For 13 crystals of space group R3m, I calculated the volumes per atom with r2SCAN in GPAW, and the results are in the table below. Unlike the other columns, the mean atomic mass is simply worked out from the formula.

| crystal | mean atomic mass (u) | volume per atom (Å³) |
|---|---|---|
| MgSnP2 | 51 | 25.11 |
| CsGeBr3 | 89 | 36.32 |
| MnAlSbS | 59 | 25.74 |
| BaMgTeSe | 92 | 31.33 |
| TlCdSbS | 118 | 31.27 |
| CsGeI3 | 117 | 44.15 |
| Zn4SeS3 | 55 | 20.21 |
| CsGeCl3 | 62 | 31.65 |
| YTaCu8Ag2 | 83 | 14.09 |
| NaIO3 | 40 | 17.78 |
| Al2AsP | 40 | 21.73 |
| MgSnN2 | 43 | 14.02 |
| CaZrPI | 72 | 25.69 |

CsGeI3 has the largest volume per atom in the table, at 44.15 Å³, and MgSnN2 the smallest, at 14.02 Å³. Broadly speaking, a crystal with a larger volume per atom also has a higher mean atomic mass, but the pattern is not strict.

MgSnP2 and YTaCu8Ag2 go the other way. The volume per atom is 25.11 Å³ for MgSnP2 and 14.09 Å³ for YTaCu8Ag2, so larger for MgSnP2, but the mean atomic mass of MgSnP2 is lower, 51 u against 83 u. The 3 crystals that contain germanium have a mean volume per atom of 37.37 Å³, and the others one of 22.70 Å³.